This table holds calculated change in volume per atom, gap between filled and empty levels, substitution energy and maximum atomic spin moment for 10 point defects in crystals that contain oxygen. The method is r2SCAN, the unnamed program.

```
crystal,crystal structure,defect,change in volume (%),gap between filled and empty levels (eV),substitution energy (eV),max. spin moment of an atom (μB)
PbO2,Pbcn,"Al-doped, cell of 24 atoms",-4.2,0.000,-3.47,0.48
GaInO3,P6_3/mmc,"Co-doped, cell of 40 atoms",0.1,0.000,3.00,2.96
MgO,rock salt,"Cr-doped, cell of 54 atoms",0.6,1.143,3.04,3.32
YPO4,I4_1/amd,"N-doped, cell of 36 atoms",0.7,1.380,5.27,0.49
SnO2,Pbcn,"In-doped, cell of 24 atoms",1.6,0.000,2.45,0.14
Sr2Ti3O8,C2/m,"Sc-doped, cell of 26 atoms",2.3,0.000,1.85,0.20
Sr3Ti2O7,I4/mmm,"P-doped, cell of 48 atoms",3.4,0.803,7.99,0.45
Ta2O5,C2/c,"Na-doped, cell of 28 atoms",3.9,0.891,13.37,1.25
GeO2,P3_121,"Bi-doped, cell of 27 atoms",5.3,0.545,3.65,0.26
LaYAl2O6,R32,"Pb-doped, cell of 40 atoms",6.0,0.522,9.31,0.15
```

In most cases, the crystals with the higher substitution energy also have the larger gap between filled and empty levels. Pb-doped LaYAl2O6 and Cr-doped MgO run against this: Pb-doped LaYAl2O6 has the higher substitution energy (9.31 eV against 3.04 eV), yet its gap between filled and empty levels is smaller (0.522 eV against 1.143 eV). One more counterexample is given by Na-doped Ta2O5 and N-doped YPO4. The substitution energy of Na-doped Ta2O5, 13.37 eV, is higher than the 5.27 eV of N-doped YPO4, yet the gap between filled and empty levels of Na-doped Ta2O5, 0.891 eV, is smaller than the 1.380 eV of N-doped YPO4. The substitution energy hardly differs between Co-doped GaInO3 (3.00 eV) and Cr-doped MgO (3.04 eV), while the gap between filled and empty levels does (0.000 eV against 1.143 eV). The energies given are for neutral defects whose atoms come from or go to the pure elements.